## Sheets that contain cadmium: computed minimum direct gap and ionisation energy

This entry collects minimum direct gap and ionisation energy of 7 sheets that contain cadmium, each obtained with LDA in SIESTA 5.4.2.

```
crystal,form,minimum direct gap (eV),ionisation energy (eV)
Zn3CdCl8,single layer,4.6,7.93
CdCl2,single layer,4.2,7.93
Zn3CdBr8,single layer,3.6,6.90
CdF2,"parallel, F over Cd",3.5,8.83
CdPb5O6,single layer,2.5,4.52
CdH2O2,single layer,2.4,4.42
CdI2,"parallel, I over Cd",2.4,6.30
```

As a rule, though not strictly, minimum direct gaps and ionisation energies rise together in this table. Zn3CdCl8 and CdF2 go against this tendency: Zn3CdCl8 has the larger minimum direct gap (4.6 eV against 3.5 eV), yet its ionisation energy is lower (7.93 eV against 8.83 eV).